## Bulk modulus and band gap of crystals of two elements

Below are 7 crystals of two elements with their bulk modulus and band gap. All values were calculated in the unnamed code at the RPBE level.

```json
[
  {"crystal": "AlAs", "structure": "zinc blende", "bulk modulus (GPa)": 63, "band gap (eV)": 1.623},
  {"crystal": "ZrO2", "structure": "I4_1/amd", "bulk modulus (GPa)": 164, "band gap (eV)": 3.889},
  {"crystal": "LaAs", "structure": "rock salt", "bulk modulus (GPa)": 61, "band gap (eV)": 0.000},
  {"crystal": "LaAs", "structure": "NiAs type", "bulk modulus (GPa)": 57, "band gap (eV)": 0.000},
  {"crystal": "LaAs", "structure": "P6_3/mmc", "bulk modulus (GPa)": 47, "band gap (eV)": 0.297},
  {"crystal": "ZrO2", "structure": "P4_2/mnm", "bulk modulus (GPa)": 183, "band gap (eV)": 3.554},
  {"crystal": "ZrO2", "structure": "Pca2_1", "bulk modulus (GPa)": 143, "band gap (eV)": 3.900}
]
```

In crystals whose bulk modulus is higher, the band gap is mostly larger. The trend fails for ZrO2 (P4_2/mnm) and ZrO2 (Pca2_1). Although the bulk modulus of ZrO2 (P4_2/mnm) is higher (183 GPa, against 143 GPa), its band gap is smaller, at 3.554 eV against 3.900 eV.

Split by whether they contain oxygen: 3 crystals do, with a mean bulk modulus of 163 GPa, and the rest average 57 GPa. ZrO2 (P4_2/mnm) has the highest bulk modulus, at 183 GPa. LaAs (P6_3/mmc) has the lowest, at 47 GPa.